Crystals of space group Amm2: minimum direct gap, maximum zone-centre phonon frequency without LO shift and density

This entry lists 11 crystals of space group Amm2 together with their minimum direct gap, maximum zone-centre phonon frequency without LO shift and density, which I obtained from PBE calculations in VASP.

| crystal | minimum direct gap (eV) | max. phonon at Γ, no LO shift (cm⁻¹) | density (g/cm³) |
|---|---|---|---|
| WMoO6 | 1.5 | 944.25 | 5.4 |
| ZnBe3O4 | 3.5 | 885.43 | 3.8 |
| Li2NbBiO6 | 0.4 | 843.45 | 4.4 |
| CaTi2SnO6 | 1.8 | 806.84 | 4.4 |
| Ba2TiPbO6 | 1.1 | 655.22 | 6.9 |
| BaTi2PbO6 | 2.8 | 653.82 | 6.7 |
| HfGeO3 | 3.0 | 607.18 | 7.0 |
| ZrGeO3 | 3.0 | 599.49 | 4.8 |
| NaTaO3 | 3.1 | 579.95 | 6.6 |
| CaZn3S4 | 2.0 | 347.17 | 3.2 |
| MgCd2HgSe4 | 0.3 | 262.94 | 5.4 |

WMoO6 has the highest maximum zone-centre phonon frequency without LO shift in the table, 944.25 cm⁻¹, and MgCd2HgSe4 the lowest, 262.94 cm⁻¹. In this set the density does not follow the maximum zone-centre phonon frequency without LO shift in any clear way. HfGeO3 and ZrGeO3 have nearly the same maximum zone-centre phonon frequency without LO shift (607.18 cm⁻¹ and 599.49 cm⁻¹), but clearly different values of density: 7.0 g/cm³ and 4.8 g/cm³.